For 7 crystals of space group P6_3/mmc that contain oxygen, the table gives the lattice parameter a, band gap and formation energy as calculated with WC in SIESTA.

\begin{tabular}{lrrr}
\hline
crystal & a (Å) & band gap (eV) & formation energy (eV/atom) \\
\hline
LiLaO2 & 3.75 & 3.10 & -2.900 \\
RbO & 4.53 & 2.05 & -1.154 \\
LaCuO2 & 3.82 & 2.48 & -2.392 \\
Zn2AlInO5 & 3.27 & 1.71 & -2.013 \\
YAgO2 & 3.49 & 2.53 & -2.452 \\
MgO & 3.52 & 3.14 & -2.779 \\
LaAgO2 & 3.80 & 2.86 & -2.300 \\
\hline
\end{tabular}

For the formation energy, the extremes are RbO at -1.154 eV/atom and LiLaO2 at -2.900 eV/atom. On the whole, the band gap is smaller where the formation energy is higher. Compare RbO with Zn2AlInO5. The formation energy of RbO is higher (-1.154 eV/atom against -2.013 eV/atom), while its band gap is larger (2.05 eV against 1.71 eV).